Here we compare 7 crystals of three elements by their Young's modulus, elastic constant C44 and Debye temperature. The values are not measured but calculated, with PET-OMAD-S+D3(BJ) in UPET.

| crystal | structure | Young's modulus (GPa) | C44 (GPa) | elastic Debye temperature (K) |
|---|---|---|---|---|
| HfRhAs | half-Heusler | 160 | 73.06 | 296 |
| AlGa3P4 | P-4m2 | 113 | 58.11 | 419 |
| Cd6SeS5 | P-4m2 | 41 | 22.38 | 196 |
| ZnGeN2 | R-3m | 298 | 65.10 | 626 |
| Mg2SiSe4 | spinel | 91 | 38.53 | 341 |
| InCuTe2 | I-42d | 48 | 25.82 | 184 |
| CdZnS2 | P3m1 | 61 | 18.68 | 263 |

By and large, Young's modulus and Debye temperature rise together in this table, with a higher Young's modulus usually meaning a higher Debye temperature. An exception is HfRhAs: its Young's modulus is higher than that of AlGa3P4 (160 GPa against 113 GPa), yet its Debye temperature is lower (296 K against 419 K).